Calculated minimum direct gap and mean nearest-neighbour distance for crystals that contain silicon

Below you'll find the minimum direct gap and mean nearest-neighbour distance of 8 crystals that contain silicon. Everything was calculated in VASP at the MS-PBEl level. Just to be clear, the mean atomic mass comes from the formula, not from the calculations.

<table>
<tr><th>crystal</th><th>structure</th><th>minimum direct gap (eV)</th><th>mean atomic mass (u)</th><th>mean nearest-neighbour distance (Å)</th></tr>
<tr><td>MgSiSe3</td><td>R-3</td><td>1.532</td><td>58</td><td>2.503</td></tr>
<tr><td>AgSiBO4</td><td>I-4</td><td>3.238</td><td>30</td><td>1.638</td></tr>
<tr><td>Si3Ge</td><td>R3m</td><td>1.623</td><td>39</td><td>2.372</td></tr>
<tr><td>Si2N2O</td><td>Cmc2_1</td><td>5.545</td><td>20</td><td>1.672</td></tr>
<tr><td>Nb2Co2SiGe</td><td>P-4m2</td><td>1.405</td><td>67</td><td>2.431</td></tr>
<tr><td>Si5Ge7</td><td>Pm</td><td>0.888</td><td>54</td><td>2.400</td></tr>
<tr><td>Si3Sn</td><td>R3m</td><td>0.832</td><td>51</td><td>2.422</td></tr>
<tr><td>TiSiO4</td><td>I-4m2</td><td>2.765</td><td>23</td><td>1.807</td></tr>
</table>

Mean nearest-neighbour distance and minimum direct gap mostly pull in opposite directions in this table. MgSiSe3 and Si5Ge7 don't follow the trend. The mean nearest-neighbour distance of MgSiSe3 is 2.503 Å, that of Si5Ge7 2.400 Å, yet MgSiSe3 has the larger minimum direct gap: 1.532 eV against 0.888 eV. The range of minimum direct gap runs from 0.832 eV for Si3Sn up to 5.545 eV for Si2N2O.